Calculated maximum shift of a host atom, outward shift of the neighbours and defect formation energy for point defects in crystals that contain niobium

The table below lists the maximum shift of a host atom, outward shift of the neighbours and defect formation energy of 8 point defects in crystals that contain niobium, which I calculated with PBE in GPAW 26.7.0.

```
crystal	crystal structure	defect	max. shift of a host atom (Å)	mean outward shift of neighbours (Å)	defect formation energy (eV)
NbGe2	P6_222	Nb-on-Ge antisite, cell of 27 atoms	0.1	0.012	2.42
Nb3Ge	Pm-3n	Nb vacancy, cell of 31 atoms	0.2	0.004	1.38
TaNbP2	Imm2	P vacancy (next to 4 Nb and 2 Ta), −2% biaxial strain in the (001) plane, cell of 35 atoms	0.0	-0.003	3.94
NbW2	I4/mmm	W-on-Nb antisite, −1.6% biaxial strain in the (001) plane, cell of 27 atoms	0.0	-0.016	0.13
NbW2Mo2	I4mm	W vacancy (14-fold site), cell of 24 atoms	0.1	-0.019	3.43
NbH2	fluorite	Nb vacancy, cell of 23 atoms	0.0	-0.043	1.70
NbAlFe2	Heusler	Nb vacancy, cell of 31 atoms	0.0	-0.044	4.47
NbSe2	–	Se-on-Nb antisite, sheet, cell of 36 atoms	0.2	-0.061	0.99
```

Comparing outward shift of the neighbours with maximum shift of a host atom across these crystals gives no recognisable trend. The defect energies apply to neutral defects and to atoms exchanged with the pure elements.